This table holds calculated density and volume per atom for 18 crystals with the diamond structure. The method is BLYP, the unnamed program.

\begin{tabular}{lrr}
\hline
crystal & density (g/cm³) & volume per atom (Å³) \\
\hline
Si & 2.20 & 21.16 \\
Pt & 12.67 & 25.57 \\
Pb & 7.26 & 47.40 \\
P & 2.21 & 23.33 \\
Zn & 3.91 & 27.77 \\
Mg & 0.89 & 45.41 \\
Co & 5.71 & 17.14 \\
Ge & 4.73 & 25.49 \\
Ta & 10.06 & 29.87 \\
Nb & 5.59 & 27.59 \\
Al & 1.53 & 29.19 \\
Bi & 6.73 & 51.53 \\
Rh & 7.72 & 22.14 \\
Sn & 4.97 & 39.62 \\
Mo & 6.57 & 24.26 \\
Zr & 4.49 & 33.75 \\
Cu & 5.16 & 20.46 \\
Os & 14.15 & 22.32 \\
\hline
\end{tabular}

Bi has the largest volume per atom, 51.53 Å³, and Co the smallest, 17.14 Å³. Across this table, density and volume per atom are not clearly related. Dividing the mean atomic mass (in u) by the volume per atom (in Å³) and multiplying by 1.6605 gives the density in g/cm³.